Below are the ionisation energy, minimum direct gap and electron affinity for 6 sheets that contain bismuth. All values come from PBEsol+D3(BJ) calculations that I ran in SIESTA 5.4.2. The crystal structures were relaxed beforehand with PBE+D3(BJ).

```
crystal,form,ionisation energy (eV),minimum direct gap (eV),electron affinity (eV)
BiSb5Te9,single layer,5.0,0.96,4.24
Bi2Te2S,2 layers,5.2,0.64,4.60
BiSbTeSe2,3 layers,5.4,0.49,4.90
BiSbTe2Se,3 layers,5.0,0.46,4.60
BiSb3Te4Se2,single layer,5.1,1.04,4.37
BiSbTe3,single layer,5.1,1.06,4.23
```

Minimum direct gap and electron affinity broadly move in opposite directions. Most crystals with a larger minimum direct gap have a smaller electron affinity. An example against the trend: BiSbTeSe2 has a larger minimum direct gap than BiSbTe2Se, 0.49 eV compared with 0.46 eV, and still a larger electron affinity, 4.90 eV compared with 4.60 eV. BiSbTe3 has the largest minimum direct gap in the table, at 1.06 eV, and BiSbTe2Se the smallest minimum direct gap, at 0.46 eV.